Table of density of states near the Fermi level, longitudinal speed of sound and Debye temperature: crystals of three elements

I ran PBEsol calculations in VASP for 7 crystals of three elements and collected their density of states near the Fermi level, longitudinal speed of sound and Debye temperature in the table below.

```
crystal   structure  DOS within 0.2 eV of the Fermi level (states/eV per atom)  longitudinal speed of sound (km/s)  elastic Debye temperature (K)
NiCuSb2       P-3m1                                                      0.385                                 4.4                          290.9
La3InO        Pm-3m                                                      0.605                                 4.2                          267.0
Ti3Co4Cu       R-3m                                                      0.776                                 5.8                          335.6
Pt2WMo       P4/mmm                                                      0.847                                 5.3                          396.0
LiMg2Pt     Heusler                                                      0.365                                 4.4                          316.3
Fe2CoGe       F-43m                                                      0.479                                 6.1                          463.0
BaMgSi       P4/nmm                                                      0.125                                 4.3                          279.7
```

The Debye temperature ranges from 267.0 K for La3InO to 463.0 K for Fe2CoGe. On the whole, the longitudinal speed of sound is higher where the Debye temperature is higher. An exception is Pt2WMo: its Debye temperature is higher than that of Ti3Co4Cu (396.0 K against 335.6 K), yet its longitudinal speed of sound is lower (5.3 km/s against 5.8 km/s).